**Sheets that contain selenium: layer spacing, interlayer binding energy, mean nearest-neighbour distance and band gap**

GPAW calculations with LDA give the layer spacing, interlayer binding energy, mean nearest-neighbour distance and band gap listed here for 12 sheets that contain selenium.

```
crystal                                form  layer spacing (Å)  binding energy of the two layers (J/m²)  mean nearest-neighbour distance (Å)  band gap (eV)
BiAsTeSe2           turned 180°, Te over Bi              9.516                                   0.2661                                2.801            0.4
GeSb2Se4   turned 180°, Se over a deeper Se             12.836                                   0.2650                                2.739            0.0
TiSe2               turned 180°, Se over Ti              6.028                                   0.2503                                2.512            0.0
WSe2             parallel, Se over a hollow              6.407                                   0.2008                                2.507            1.3
InSe          turned 180°, Se over a hollow              8.065                                   0.1730                                2.614            1.0
MoSe2         turned 180°, Se over a hollow              6.478                                   0.1661                                2.499            1.2
In2SeS                  parallel, S over In              8.014                                   0.1649                                2.554            1.2
WTeSe         turned 180°, Se over a hollow              6.868                                   0.1562                                2.573            1.0
Ga2SeS                  parallel, S over Ga              7.715                                   0.1440                                2.384            1.7
HfSeS                   parallel, S over Se              6.443                                   0.1003                                2.551            0.4
GaInSe2             turned 180°, Se over Se              8.791                                   0.0719                                2.527            1.3
GaSe                turned 180°, Se over Se              8.589                                   0.0665                                2.428            1.8
```

BiAsTeSe2 has the highest interlayer binding energy in the table, 0.2661 J/m², and GaSe the lowest, 0.0665 J/m². Where the band gap is larger, the interlayer binding energy is usually lower. WSe2 does not fit this trend. Its band gap is larger than that of HfSeS (1.3 eV against 0.4 eV), yet its interlayer binding energy is higher (0.2008 J/m² against 0.1003 J/m²). 3 crystals here contain gallium. Their interlayer binding energy averages 0.0941 J/m², against 0.1936 J/m² for the others.